Formation energy and volume per atom of selected crystals of three elements

The formation energy and volume per atom of 9 crystals of three elements were calculated with PBE+D3(BJ), using VASP 6.6.1, and are collected in the table.

```
crystal           formation energy (eV/atom)  volume per atom (Å³)
Sb2Te2Se (Pm)                          −0.17                 29.77
CdPtF6 (R-3m)                          −1.55                 15.10
YCuTe2 (P-4m2)                         −0.66                 25.43
ZrMoS4 (Pmmn)                          −1.13                 19.04
AlGa3Sb4 (P3m1)                        −0.08                 28.87
Sb4Te3Se3 (C2/m)                       −0.18                 29.26
GaIn3Se6 (R3)                          −0.45                 24.66
Sb4Se3S3 (Pm)                          −0.32                 24.84
Ge4SeS7 (P3m1)                         −0.31                 19.71
```

The formation energy and the volume per atom tend to rise together. Compare Ge4SeS7 with YCuTe2: the formation energy is −0.31 eV/atom and −0.66 eV/atom respectively, so Ge4SeS7 has the higher formation energy, yet its volume per atom is smaller (19.71 Å³ against 25.43 Å³).